**Crystals that contain germanium: volume per atom and density of states near the Fermi level**

The table lists the volume per atom and density of states near the Fermi level of 11 crystals that contain germanium. The values were calculated with PBEsol in GPAW. The mean atomic mass comes from the formula alone, not from the calculations.

| crystal | volume per atom (Å³) | mean atomic mass (u) | DOS within 0.2 eV of the Fermi level (states/eV per atom) |
|---|---|---|---|
| Ge2Sn3C (Imm2) | 23.53 | 85.6 | 0.1 |
| GeSn (Fmmm) | 22.74 | 95.7 | 0.4 |
| Ag5Ge2 (R-3m) | 17.80 | 97.8 | 0.3 |
| Zn3Pd3GeSn (Pm) | 15.24 | 88.3 | 0.3 |
| Pt4SiGe (P-6m2) | 14.95 | 146.8 | 0.4 |
| IrRuGe (P4/nmm) | 14.69 | 122.0 | 1.4 |
| VWGe4 (C2/m) | 14.63 | 87.6 | 0.4 |
| NbReSi2Ge2 (Cm) | 14.37 | 80.1 | 0.2 |
| CoMoGe2 (P2_1) | 13.79 | 75.0 | 0.9 |
| NiMoGe (I4mm) | 13.18 | 75.8 | 0.7 |
| V2Si3Ge (C2) | 12.99 | 43.1 | 0.5 |

The smallest volume per atom is found for V2Si3Ge, with 12.99 Å³. The largest is found for Ge2Sn3C, with 23.53 Å³. The table shows a tendency. The higher the mean atomic mass, the larger the volume per atom, in most cases. IrRuGe goes against this tendency when set beside Ge2Sn3C. Its mean atomic mass is higher (122.0 u against 85.6 u). Its volume per atom is smaller (14.69 Å³ against 23.53 Å³). The mean volume per atom is 20.50 Å³ for the 3 crystals that contain tin. It is 14.55 Å³ for the rest.